**Distance to the site's neighbours and change in volume per atom of point defects in crystals that contain phosphorus**

For 8 point defects in crystals that contain phosphorus, the distance to the site's neighbours and change in volume per atom are given in the following table. The values were obtained from calculations with r2SCAN in VASP.

```
crystal     crystal structure                      defect  mean distance to neighbours (Å)  change in volume (%)
BaPtP                   P2_13   K-doped, cell of 24 atoms                           3.6691                 -0.59
In2B2AsP3                  Pm                      25% Cd                           2.4794                 -2.07
TaNbP4                     Cm  Sn-doped, cell of 36 atoms                           2.9136                  1.58
PdP2                     Pa-3                    12.5% Ag                           2.4931                  2.05
TaNbP2                   Imm2                    16.7% Ge                           2.6120                  1.96
GaInSbP                  Pmm2                      25% Hf                           2.6555                 -0.02
In5As4P                   R3m  Si-doped, cell of 30 atoms                           2.5678                 -0.17
Ga3In3Sb5P                 Pm                      10% Si                           2.5541                 -2.33
```

From these values, no clear connection between distance to the site's neighbours and change in volume per atom can be drawn.